### Crystals that contain nitrogen: shear modulus, formation energy and bulk modulus

The shear modulus, formation energy and bulk modulus of 6 crystals that contain nitrogen were calculated with HSE06+D3(BJ) in the unnamed code and are gathered in the table that follows.

```
crystal	shear modulus (GPa)	formation energy (eV/atom)	bulk modulus (GPa)
HgH4C3I2N (P-1)	5	-0.24	10
HgH4C3Br2N (P-1)	5	-0.27	11
HgH4C3NCl2 (P-1)	6	-0.29	11
TeH4CN2 (P2_1/c)	5	-0.08	12
CuH12C4N20F2 (P4nc)	16	-0.13	25
HgH4C3NF2 (P-1)	8	-0.47	27
```

The highest bulk modulus in the set belongs to HgH4C3NF2 (27 GPa), and the lowest belongs to HgH4C3I2N (10 GPa). As a rule, though with exceptions, a crystal whose bulk modulus is higher also has a higher shear modulus. Compare TeH4CN2 with HgH4C3NCl2. The former has the higher bulk modulus, 12 GPa against 11 GPa, but its shear modulus is lower, 5 GPa against 6 GPa.

These results say nothing about whether each crystal can be made, and some of the structures exist only on paper.